Formation energy, density and volume per atom of crystals that contain zinc

This table gives calculated values of the formation energy, density and volume per atom for 8 crystals that contain zinc, obtained with PET-MAD-S 1.6+D3(BJ) in UPET. The mean atomic mass is not a calculated result. It follows directly from the chemical formula.

```
crystal,structure,formation energy (eV/atom),density (g/cm³),mean atomic mass (u),volume per atom (Å³)
ZnSiPbSe4,I-4,-0.514,5.13,88.1,28.484
Zn4Te2SeS,Amm2,-0.714,5.37,78.5,24.260
ZnIn2Se4,I-4,-0.752,5.42,87.3,26.746
MgZnHg2S4,P3m1,-0.802,5.55,77.4,23.140
Mg3ZnSi2Ge2N8,P1,-1.037,4.28,28.2,10.954
Ba2ZnAs2,Ibam,-1.191,5.45,98.0,29.853
ZnCd3Br2Cl6,P3m1,-1.351,4.34,64.6,24.692
Mg3ZnSeS3,Pm,-1.498,2.90,39.2,22.412
```

Sorted by mean atomic mass, the crystals fall roughly into the same order by volume per atom. A higher mean atomic mass usually comes with a larger volume per atom. Compare Zn4Te2SeS (mean atomic mass 78.5 u, volume per atom 24.260 Å³) with ZnCd3Br2Cl6 (mean atomic mass 64.6 u, volume per atom 24.692 Å³). The mean atomic mass is higher for Zn4Te2SeS, but the volume per atom is smaller, contrary to the tendency. The volume per atom ranges from 10.954 Å³ for Mg3ZnSi2Ge2N8 to 29.853 Å³ for Ba2ZnAs2.

A calculated result does not establish that a crystal can be made, and some of the crystals considered here exist only on paper.